# Formation energy, maximum zone-centre phonon frequency without LO shift, minimum optical phonon frequency and mean nearest-neighbour distance of crystals that contain hafnium

Listed here are 8 crystals that contain hafnium together with their formation energy, maximum zone-centre phonon frequency without LO shift, minimum optical phonon frequency and mean nearest-neighbour distance, each obtained from a SevenNet-l3i5 calculation in SevenNet 0.13.0.

| crystal | formation energy (eV/atom) | max. phonon at Γ, no LO shift (cm⁻¹) | min. optical phonon at Γ (cm⁻¹) | mean nearest-neighbour distance (Å) |
|---|---|---|---|---|
| HfCo5NiGe6 (Cmm2) | −0.3491 | 325 | −58.82 | 2.438 |
| HfTiSi3Ge (C2) | −0.4952 | 385 | 110.85 | 2.629 |
| HfTiSi4 (Amm2) | −0.5933 | 398 | 125.30 | 2.541 |
| HfTi2WSi4 (Pm) | −0.6325 | 440 | 105.04 | 2.504 |
| Hf2TiNb2C5 (R3m) | −0.8102 | 656 | 81.40 | 2.252 |
| HfTiSn2O6 (Amm2) | −2.3920 | 660 | −93.28 | 1.984 |
| MgHfAl2O6 (Imm2) | −2.9900 | 725 | −105.65 | 1.915 |
| MgHfTa2O8 (C2) | −2.9727 | 808 | 71.66 | 1.953 |

In general, the formation energy tends to be lower where the maximum zone-centre phonon frequency without LO shift is higher, though not in every case. Not every pair follows the pattern. For MgHfTa2O8 and MgHfAl2O6, the maximum zone-centre phonon frequencies without LO shift are 808 cm⁻¹ and 725 cm⁻¹, so MgHfTa2O8 has the higher maximum zone-centre phonon frequency without LO shift, yet the formation energies are −2.9727 eV/atom and −2.9900 eV/atom, and the formation energy of MgHfTa2O8 is the higher one. Among these crystals, HfCo5NiGe6 has the highest formation energy, at −0.3491 eV/atom, and MgHfAl2O6 the lowest, at −2.9900 eV/atom. Following the usual convention, an imaginary phonon frequency is reported here with a negative sign. A structure with such a frequency is not stable in the form used for the calculation.